**Computed minimum direct gaps: crystals of space group P3m1**

For 11 crystals of space group P3m1, minimum direct gaps were calculated with r2SCAN, using GPAW 26.7.0. Atomic positions and cells were first relaxed with PBE+D3(BJ). Unlike the other columns, mean atomic mass needs no calculation beyond the formula.

```
crystal     minimum direct gap (eV)  mean atomic mass (u)
LaGaTe3                       0.502                118.29
Cd2PI                         0.433                 95.67
In4Se3S                       0.896                 91.03
PtSnSe2S2                     1.183                 89.31
W2Mo2Se5S3                    1.315                 87.55
Ga3InTeSe3                    0.240                 86.06
In4SeS3                       1.056                 79.30
Mo2SeS3                       1.406                 61.18
Ga4SeS3                       1.888                 56.76
SiSeS                         1.786                 46.37
Al4SeS3                       2.736                 35.38
```

Of all crystals here, Al4SeS3 has the largest minimum direct gap and Ga3InTeSe3 the smallest. The mean atomic mass and the minimum direct gap tend to move in opposite directions: a higher mean atomic mass mostly comes with a smaller minimum direct gap. In4Se3S does not fit this trend. Its mean atomic mass is higher than that of Ga3InTeSe3 (91.03 u against 86.06 u), yet its minimum direct gap is larger (0.896 eV against 0.240 eV). The tendency also fails for W2Mo2Se5S3 and In4SeS3. With 87.55 u against 79.30 u, W2Mo2Se5S3 has the higher mean atomic mass, while its minimum direct gap is larger: 1.315 eV against 1.056 eV. For W2Mo2Se5S3 and Ga3InTeSe3 the mean atomic mass is close, 87.55 u and 86.06 u, while the minimum direct gap is clearly apart, 1.315 eV and 0.240 eV. Not every crystal here is known to be makeable. Calculations of this kind cannot settle that, and some of these crystals exist only on paper.